Calculated density and minimum direct gap for crystals that contain aluminium

For 19 crystals that contain aluminium, the table gives the density and minimum direct gap as calculated with PBE in VASP 6.6.1.

\begin{tabular}{lrrr}
\hline
crystal & structure & density (g/cm³) & minimum direct gap (eV) \\
\hline
Al5As2P3 & Imm2 & 2.87 & 1.503 \\
Sc3Al2BN6 & P3m1 & 3.29 & 2.699 \\
AlHO2 & Pnma & 3.29 & 5.577 \\
Sc5Al3N8 & P3m1 & 3.33 & 3.014 \\
YAlSi2O7 & C2/m & 3.81 & 4.838 \\
LuAl2GaS6 & R3 & 4.19 & 1.840 \\
CaYAlO4 & I4mm & 4.55 & 4.130 \\
AlGa2As3 & Cm & 4.57 & 0.490 \\
LuAlS3 & C2/m & 4.70 & 1.923 \\
Sc6AlInN8 & P2/m & 4.78 & 0.600 \\
Al2Ga3Sb5 & C2 & 4.81 & 0.325 \\
Y2ScAlN4 & P4mm & 4.97 & 0.271 \\
AlGa3Cu4O8 & P-3m1 & 5.76 & 1.631 \\
YTaNbAlO8 & P2 & 6.09 & 3.518 \\
LaAlO3 & Imma & 6.37 & 3.894 \\
AlGaAg2O4 & P-3m1 & 6.55 & 2.084 \\
LaLuAl2O6 & Imm2 & 7.21 & 4.497 \\
AlInHgO4 & R3m & 7.45 & 0.165 \\
AlGaBi2O6 & R-3 & 8.60 & 2.706 \\
\hline
\end{tabular}

The density ranges from 2.87 g/cm³ for Al5As2P3 to 8.60 g/cm³ for AlGaBi2O6. Sorting by density does not bring the minimum direct gap into any recognisable order for this set. Averaged over the 10 crystals that contain oxygen, the density is 5.97 g/cm³, compared with 4.17 g/cm³ for the rest.